The table lists the volume per atom, density and density of states near the Fermi level of 10 crystals that contain tungsten, calculated with MS-PBEl in VASP. The mean atomic mass follows directly from each formula and is not a calculated quantity.

```
crystal	structure	mean atomic mass (u)	volume per atom (Å³)	density (g/cm³)	DOS within 0.2 eV of the Fermi level (states/eV per atom)
VW2N3	R32	76.8	9.697	13.1	0.5
W3N2	R-3m	115.9	11.342	17.0	0.5
TaWSi2C4	P3m1	58.6	11.963	8.1	0.4
V3Ga2WC2	P3m1	62.5	12.212	8.5	0.6
WSi2	I4/mmm	80.0	13.439	9.9	0.1
W2Si3Ge	Amm2	87.4	13.799	10.5	0.1
VW	Cmmm	117.4	14.566	13.4	0.9
TaWSi2Ge2	Cmmm	94.4	14.687	10.7	0.2
TiW	Cmmm	115.9	15.944	12.1	1.3
TaW	Cmmm	182.4	16.575	18.3	0.7
```

No crystal in the table exceeds the volume per atom of TaW, which is 16.575 Å³. None falls below that of VW2N3, which is 9.697 Å³. Where the mean atomic mass is higher, the volume per atom is mostly larger too.

Compare W3N2 and WSi2. The mean atomic mass is higher for W3N2 (115.9 u) than for WSi2 (80.0 u), while the volume per atom is smaller for W3N2 (11.342 Å³) than for WSi2 (13.439 Å³). The same holds for VW2N3 relative to TaWSi2C4. At 76.8 u, its mean atomic mass is higher than the 58.6 u of TaWSi2C4, yet its volume per atom, 9.697 Å³, is smaller than the 11.963 Å³ of TaWSi2C4. W3N2 and VW have nearly the same mean atomic mass, 115.9 u and 117.4 u, but clearly different volumes per atom, 11.342 Å³ and 14.566 Å³.